The volume per atom, density and band gap in the following table are calculated values. They were obtained with AM05 in VASP for 10 crystals that contain selenium.

| crystal | structure | volume per atom (Å³) | density (g/cm³) | band gap (eV) |
|---|---|---|---|---|
| Cd6TeSeS4 | P3m1 | 27.083 | 5.2 | 0.00 |
| La4Se3S2O2 | Amm2 | 24.738 | 5.4 | 1.03 |
| CdSe | wurtzite | 28.558 | 5.6 | 0.61 |
| CdCu2GeSe4 | I-42m | 22.927 | 5.7 | 0.00 |
| Na2Se | antifluorite | 26.404 | 2.6 | 2.10 |
| YSe | rock salt | 23.068 | 6.0 | 0.00 |
| Hg4Te3Se | R3m | 33.584 | 7.8 | 0.00 |
| CdSeO3 | Pnma | 11.849 | 6.7 | 0.00 |
| SeS3 | Im-3m | 17.764 | 4.1 | 0.00 |
| CdSn2Te2Se | P3m1 | 28.232 | 6.7 | 0.00 |

The band gap does not follow the volume per atom in any clear way here. Of all crystals in the table, Hg4Te3Se has the largest volume per atom (33.584 Å³), and CdSeO3 has the smallest volume per atom (11.849 Å³). Averaged over the 3 crystals that contain tellurium, the volume per atom comes to 29.633 Å³. The other crystals average 22.187 Å³.